# Point defects in crystals that contain sulfur: maximum gap near the Fermi level and defect formation energy

For 12 point defects in crystals that contain sulfur, the maximum gap near the Fermi level and defect formation energy below were calculated with PBE using the unnamed plane-wave code.

| crystal | crystal structure | defect | max. gap near the Fermi level (eV) | defect formation energy (eV) |
|---|---|---|---|---|
| NaLuSeS | I4_1md | S-on-Se antisite, cell of 32 atoms | 2.01 | −0.4 |
| MgCdSeS | P3m1 | S-on-Se antisite, cell of 36 atoms | 1.41 | −0.2 |
| In8TeSeS6 | Cm | Se-on-S antisite (site 4 of 4), cell of 32 atoms | 1.19 | 0.1 |
| RbK5S6 | Amm2 | S vacancy (site 1 of 2), cell of 35 atoms | 1.50 | 1.0 |
| GeS | – | Ge vacancy, sheet, cell of 31 atoms | 1.58 | 1.2 |
| MgS | rock salt | S vacancy, cell of 53 atoms | 1.24 | 1.3 |
| ZnCd2Se2S | I-4m2 | S interstitial, cell of 31 atoms | 0.59 | 1.4 |
| Sn2SeS3 | – | S vacancy, sheet, cell of 35 atoms | 0.47 | 1.4 |
| MnS | Cmc2_1 | Mn interstitial, cell of 33 atoms | 0.43 | 3.0 |
| Ga4In2SeS5 | – | S vacancy (site 1 of 5), sheet, cell of 35 atoms | 0.72 | 3.0 |
| Mg2ZrTiS6 | R3 | Mg-on-Zr antisite, cell of 40 atoms | 1.08 | 3.8 |
| NbCu3Se3S | R3m | Nb vacancy, cell of 31 atoms | 0.92 | 5.3 |

- Of these crystals, the S-on-Se antisite in NaLuSeS has the largest maximum gap near the Fermi level, at 2.01 eV, and the Mn interstitial in MnS the smallest maximum gap near the Fermi level, at 0.43 eV.
- Defect formation energy and maximum gap near the Fermi level tend to run opposite ways: a higher defect formation energy mostly means a smaller maximum gap near the Fermi level.
- The Mg-on-Zr antisite in Mg2ZrTiS6 and the S vacancy in Sn2SeS3 run against the tendency. The Mg-on-Zr antisite in Mg2ZrTiS6 has the higher defect formation energy, 3.8 eV against 1.4 eV, yet the larger maximum gap near the Fermi level, 1.08 eV against 0.47 eV.
- The same reversal holds for the Nb vacancy in NbCu3Se3S relative to the Mn interstitial in MnS: a higher defect formation energy (5.3 eV against 3.0 eV) together with a larger maximum gap near the Fermi level (0.92 eV against 0.43 eV).

The defects are neutral, and their energies refer to atoms exchanged with the pure elements.